# Calculated values of degree of spin polarisation near the Fermi level and net spin moment per atom for crystals of space group R3m that contain nitrogen

For 10 crystals of space group R3m that contain nitrogen I calculated the degree of spin polarisation near the Fermi level and net spin moment per atom with PBEsol, running the calculations in Quantum ESPRESSO. The results are in the table that follows. I did not calculate the mean atomic mass. It comes directly from the chemical formula.

| crystal | mean atomic mass (u) | degree of spin polarisation (%) | net moment per atom (μB) |
|---|---|---|---|
| HfCrCN | 64 | 54 | 0.558 |
| ZrCrCN | 42 | 52 | 0.539 |
| Mn3Sn2IN | 78 | 44 | 0.726 |
| NaTiBrN | 41 | 28 | 0.227 |
| Co3Sn2IN | 79 | 20 | 0.137 |
| ZrHf2Cr2N5 | 62 | 17 | 0.477 |
| Hf4CrCN4 | 83 | 12 | 0.209 |
| NbCrCN | 43 | 10 | 0.453 |
| NaTiIN | 53 | 10 | 0.216 |
| Hf2Ti2N3 | 71 | 6 | 0.043 |

I find the highest degree of spin polarisation near the Fermi level for HfCrCN, 54 %, and the lowest for Hf2Ti2N3, 6 %. On the whole, the degree of spin polarisation near the Fermi level is higher where the net spin moment per atom is larger, though not in every case. Compare NbCrCN with Co3Sn2IN. Although NbCrCN has the larger net spin moment per atom, 0.453 μB against 0.137 μB, its degree of spin polarisation near the Fermi level of 10 % is lower than that of Co3Sn2IN, 20 %. Comparing ZrHf2Cr2N5 with NaTiBrN gives another exception. With 0.477 μB against 0.227 μB, the net spin moment per atom of ZrHf2Cr2N5 is larger, whereas its degree of spin polarisation near the Fermi level is lower: 17 % against 28 %.